The table lists the volume per atom and minimum optical phonon frequency of 15 crystals of two elements, which I calculated with LDA in SIESTA 5.4.2.

| crystal | volume per atom (Å³) | min. optical phonon at Γ (cm⁻¹) |
|---|---|---|
| WO2 (P4_2/mnm) | 10.76 | 127.5 |
| WO2 (R3m) | 10.87 | 505.6 |
| LiRh (WC type) | 12.61 | 198.7 |
| Na3Bi (P6_3/mmc) | 28.88 | 35.2 |
| ZnO (P4_2/mnm) | 11.88 | 30.9 |
| NbAl3 (I4/mmm) | 15.27 | 173.0 |
| Ni3Se2 (R32) | 14.40 | 160.5 |
| GaS (P6_3/mmc) | 20.75 | 26.2 |
| PtS (P4_2/mmc) | 18.03 | 103.0 |
| WS2 (P4_2/mnm) | 17.77 | -70.9 |
| Si5Sn3 (P-43m) | 24.71 | 66.6 |
| TaB2 (P6/mmm) | 8.84 | 417.5 |
| RuP2 (Pnnm) | 14.15 | 192.7 |
| Ta3W5 (Pmmm) | 15.98 | 91.1 |
| NiW (P4/mmm) | 12.63 | 168.2 |

Broadly, the volume per atom falls as the minimum optical phonon frequency rises across the table, though not in every case. An exception to this tendency: NbAl3 has a minimum optical phonon frequency of 173.0 cm⁻¹, above the 30.9 cm⁻¹ of ZnO, but its volume per atom (15.27 Å³) is larger than that of ZnO (11.88 Å³).

I also see the tendency broken for RuP2 against WO2 (P4_2/mnm). With 192.7 cm⁻¹, RuP2 has a higher minimum optical phonon frequency than WO2 (P4_2/mnm) (127.5 cm⁻¹), while its volume per atom (14.15 Å³) is larger than that of WO2 (P4_2/mnm) (10.76 Å³). The largest volume per atom I found is that of Na3Bi (28.88 Å³). The smallest volume per atom is that of TaB2 (8.84 Å³). For the 3 crystals that contain oxygen, the volume per atom averages 11.17 Å³, while the others average 17.00 Å³. Negative entries in the phonon table mark imaginary frequencies. They show that the structure is not stable in this form.